### Minimum direct gap and ionisation energy computed for sheets that contain molybdenum

I calculated the minimum direct gap and ionisation energy of 6 sheets that contain molybdenum with r2SCAN+rVV10, using VASP 6.6.1, and the values are collected in the table below. I should mention that the geometries were relaxed beforehand with PBE.

```
crystal  minimum direct gap (eV)  ionisation energy (eV)
MoO3                       3.122                    8.90
WMoO4                      1.899                    6.83
MoS3                       1.529                    6.81
WMoS4                      1.833                    6.05
WMoSe4                     1.573                    5.46
WMoTe4                     1.160                    4.96
```

I see a general trend: a higher ionisation energy usually comes with a larger minimum direct gap. I'd point out MoS3 and WMoS4 as a counterexample. MoS3 has an ionisation energy of 6.81 eV and WMoS4 one of 6.05 eV, while their minimum direct gaps are 1.529 eV and 1.833 eV, so the minimum direct gap of MoS3 is smaller. MoO3 comes out on top in minimum direct gap at 3.122 eV, while WMoTe4 sits at the bottom with 1.160 eV.